Crystals that contain germanium and their Fermi velocity and maximum atomic spin moment

The table lists the Fermi velocity and maximum atomic spin moment of 7 crystals that contain germanium. All values were calculated with r2SCAN in GPAW. These calculations use structures that were relaxed with PBEsol.

| crystal | mean Fermi velocity (×10⁵ m/s) | max. spin moment of an atom (μB) |
|---|---|---|
| FeCo2Ge (Heusler) | 9.7 | 3.08 |
| CoGe (CsCl type) | 8.1 | 0.98 |
| InCo2Ge (Heusler) | 5.9 | 0.95 |
| MnNiAuGe (F-43m) | 5.3 | 3.88 |
| MnCoNiGe (F-43m) | 4.9 | 3.54 |
| Fe3Ge (Cu3Au type) | 4.7 | 2.59 |
| MnFe2Ge (Heusler) | 2.7 | 2.19 |

Compare the maximum atomic spin moment with the Fermi velocity. No clear pattern connects the two in this table. The range of the maximum atomic spin moment runs from 0.95 μB for InCo2Ge to 3.88 μB for MnNiAuGe. The mean maximum atomic spin moment is 3.20 μB for the 3 crystals that contain manganese. It is 1.90 μB for the others.